Below are the Young's modulus and elastic constant C11 of 10 crystals that contain aluminium, each calculated with PBE+D3(BJ) using Quantum ESPRESSO.

| crystal | Young's modulus (GPa) | C11 (GPa) |
|---|---|---|
| AlGaSeS (P3m1) | 50.25 | 102 |
| Al2TeSe (R3m) | 43.85 | 82 |
| AlGaO3 (R3m) | 121.84 | 286 |
| AlBAsN (P-6m2) | 116.08 | 400 |
| AlBPN (P-6m2) | 127.16 | 439 |
| Al2SeS (R3m) | 49.30 | 103 |
| AlBSbN (P-6m2) | 84.17 | 310 |
| AlN (wurtzite) | 305.20 | 385 |
| AlBPN (R3m) | 293.13 | 381 |
| Al4SeS3 (P3m1) | 50.78 | 107 |

Where the Young's modulus is higher, the elastic constant C11 is usually higher too. AlN and AlBPN (P-6m2) do not fit the tendency. With 305.20 GPa against 127.16 GPa, AlN has the higher Young's modulus, while its elastic constant C11 of 385 GPa is lower than the 439 GPa of AlBPN (P-6m2).